The following table gives volume per atom and density for 12 crystals that contain magnesium. These are calculated values, obtained with VASP at the PBE level. Unlike the other columns, the mean atomic mass is fixed by the formula and not calculated.

```
crystal,structure,volume per atom (Å³),mean atomic mass (u),density (g/cm³)
MgSi2N,R-3m,15.1,23.6,2.598
MgS,C2/m,24.0,28.2,1.952
YMg2O2,P-3m1,14.1,33.9,3.987
MgGe2N3,P3m1,12.8,35.3,4.578
Mg7Te,C2,23.5,37.2,2.626
Mg3PtN,Pm-3m,14.9,56.4,6.302
Mg3CdSe4,R-3m,21.6,62.7,4.813
Mg2CdSe3,P6_3mc,27.9,66.3,3.950
Mg2W,I4/mmm,18.6,77.5,6.934
Mg3ZnTe4,P3m1,33.2,81.1,4.050
Mg3Cd2Te3,P-4m2,25.9,85.1,5.446
EuMg2Bi2,P-3m1,31.6,123.7,6.490
```

The data suggest that the volume per atom is generally larger for crystals with a higher mean atomic mass. Mg3PtN and MgS are an exception: the mean atomic mass of Mg3PtN is higher (56.4 u against 28.2 u), but its volume per atom of 14.9 Å³ is smaller than that of MgS (24.0 Å³). Another exception concerns MgGe2N3 and MgSi2N. Although MgGe2N3 has the higher mean atomic mass of the two, 35.3 u as opposed to 23.6 u, its volume per atom of 12.8 Å³ is smaller than the 15.1 Å³ found for MgSi2N.

As a rule, PBE places volumes slightly above measured ones, and densities slightly below.